Density and volume per atom of crystals of space group Pmmm

This page collects the calculated density and volume per atom of 14 crystals of space group Pmmm, obtained with PBE in VASP. The mean atomic mass follows from the formula alone and was not calculated.

```
crystal    density (g/cm³)  volume per atom (Å³)  mean atomic mass (u)
Al5P2                 1.92                 24.37                 28.12
Si3Ge                 4.05                 16.09                 39.22
In2SiS                5.13                 23.47                 72.45
In                    5.61                 33.96                114.82
MgZn2TeS2             3.99                 24.05                 57.80
Ta2AlC2N              9.95                 11.88                 71.15
Mg2BeS3               1.83                 23.30                 25.63
TiAs3Te               5.84                 22.77                 80.05
AuOs3                21.12                 15.09                191.91
KFeO2                 3.22                 16.37                 31.74
Mg3S2                 1.56                 29.10                 27.41
Ti2RuGe5              4.17                 27.88                 69.99
Mg5Te3                4.16                 25.19                 63.04
SnTe                  6.54                 31.27                123.16
```

Density and mean atomic mass mostly rise together: a higher density usually means a higher mean atomic mass. Ta2AlC2N goes against this: its density is higher than that of In (9.95 g/cm³ against 5.61 g/cm³), yet its mean atomic mass is lower (71.15 u against 114.82 u). More room per atom (33.96 Å³ for In, 11.88 Å³ for Ta2AlC2N) explains why In is less dense than Ta2AlC2N even though its atoms are heavier on average. Of all entries, AuOs3 has the highest density (21.12 g/cm³) and Mg3S2 the lowest density (1.56 g/cm³).